For this report, the electron affinity, minimum direct gap and ionisation energy of 7 films that contain silver were calculated with r2SCAN using GPAW 26.7.0, and the results are collected in the following table. Before these calculations, the structures of the crystals had been relaxed with a different method, PBEsol.

| crystal | crystal structure | film | electron affinity (eV) | minimum direct gap (eV) | ionisation energy (eV) |
|---|---|---|---|---|---|
| K2AgF3(110) | – | 11 Å, Ag at the surface | 4.022 | 2.94 | 6.50 |
| LiAgCl2(110) | – | 7 Å, Ag at the surface | 3.712 | 2.91 | 6.18 |
| AgCl(001) | rock salt | 13.6 Å | 3.986 | 2.88 | 5.47 |
| AgGaS2(110) | I-42d | 10.0 Å | 4.079 | 2.12 | 6.17 |
| Cu4Ag2S3(001) | – | 8 Å, Ag at the surface | 3.031 | 0.86 | 3.88 |
| CaAgSb(010) | Pnma | 6.8 Å | 3.602 | 0.67 | 4.28 |
| Li8Ag2O5(111) | – | 13 Å, Ag at the surface | 4.326 | 0.27 | 4.60 |

The ionisation energy and the minimum direct gap appear to be linked, since a higher ionisation energy generally comes with a larger minimum direct gap in this set. An example that breaks the trend is Li8Ag2O5(111), whose ionisation energy of 4.60 eV is higher than the 3.88 eV of Cu4Ag2S3(001), but whose minimum direct gap of 0.27 eV is smaller than the 0.86 eV of Cu4Ag2S3(001). The two ends of the range of minimum direct gap are K2AgF3(110), with the largest minimum direct gap of 2.94 eV, and Li8Ag2O5(111), with the smallest minimum direct gap of 0.27 eV.